The table below lists volume per atom and shear modulus for 13 crystals of three elements, calculated with PBEsol in Quantum ESPRESSO.

```
crystal	structure	volume per atom (Å³)	shear modulus (GPa)
NaAg3Cl4	Pm-3m	20.486	10.8
Mg3PbS4	Pm-3m	20.001	43.1
YInN2	P3m1	16.467	34.9
NbV2W	Heusler	14.646	41.3
SrCa3O4	C2/m	14.368	72.3
Ca3BN3	P4/mmm	14.257	27.9
MgCdO2	R3m	13.902	28.4
Al2RuOs	P4/mmm	13.294	121.1
CaTaO3	cubic perovskite	12.646	60.8
B4As3N	P-43m	11.437	148.2
LiNbO3	R3c	10.521	65.5
NaHO	Cmcm	10.480	14.4
NaHO	Pbcm	9.604	18.7
```

Knowing shear modulus gives no clear indication of volume per atom for these crystals. Averaged over the 6 crystals that contain oxygen, volume per atom is 11.920 Å³. Over the other crystals it is 15.798 Å³.